The table lists the volume per atom and density of states near the Fermi level of 9 crystals of space group Pm-3, calculated with AM05 in VASP 6.6.1.

\begin{tabular}{lrr}
\hline
crystal & volume per atom (Å³) & DOS within 0.2 eV of the Fermi level (states/eV per atom) \\
\hline
V6SiGe & 12.79 & 1.4 \\
Nb6GaPt & 16.96 & 1.5 \\
Ta6RhIr & 16.63 & 0.5 \\
Nb6GaPb & 17.87 & 1.5 \\
V6OsGe & 13.12 & 0.8 \\
V6RuGe & 13.05 & 0.9 \\
Nb6GaSn & 17.63 & 1.5 \\
RhIrMo6 & 14.91 & 1.2 \\
Nb6AlGa & 17.03 & 1.5 \\
\hline
\end{tabular}

Across the table, the volume per atom and the density of states near the Fermi level mostly increased together. One deviation concerned Ta6RhIr and V6SiGe. Although Ta6RhIr had the larger volume per atom, with 16.63 Å³ against 12.79 Å³, its density of states near the Fermi level (0.5 states/eV per atom) was lower than that of V6SiGe (1.4 states/eV per atom). Among these crystals, the volume per atom was largest for Nb6GaPb, with 17.87 Å³, and smallest for V6SiGe, with 12.79 Å³.